**Films that contain sodium: mean nearest-neighbour distance and surface energy**

Each row gives one of 7 films that contain sodium, with the mean nearest-neighbour distance and surface energy calculated with SevenNet-l3i5 in SevenNet.

```
crystal         crystal structure    film  mean nearest-neighbour distance (Å)  surface energy (J/m²)
NaNbO3(10-11)                 R-3  13.4 Å                               1.9916                  0.623
NaBi(101)                  P4/mmm  11.3 Å                               3.2623                  0.211
NaFeAs(100)                P4/nmm   7.9 Å                               2.4985                  0.560
NaBiTe2(11-20)               R-3m   9.0 Å                               2.9839                  0.234
Na2HfZnO4(010)               C2/m   4.7 Å                               2.0565                  1.491
KNaF2(11-20)                 R-3m   3.5 Å                               2.2649                  0.361
NaYS2(11-20)                 R-3m   3.9 Å                               2.6122                  0.631
```

The largest mean nearest-neighbour distance is found for NaBi(101) and the smallest for NaNbO3(10-11), with 3.2623 Å and 1.9916 Å. As a rule, the surface energy is lower where the mean nearest-neighbour distance is larger, with some exceptions. NaYS2(11-20) runs against this: its mean nearest-neighbour distance is larger than that of KNaF2(11-20) (2.6122 Å against 2.2649 Å), yet its surface energy is higher (0.631 J/m² against 0.361 J/m²).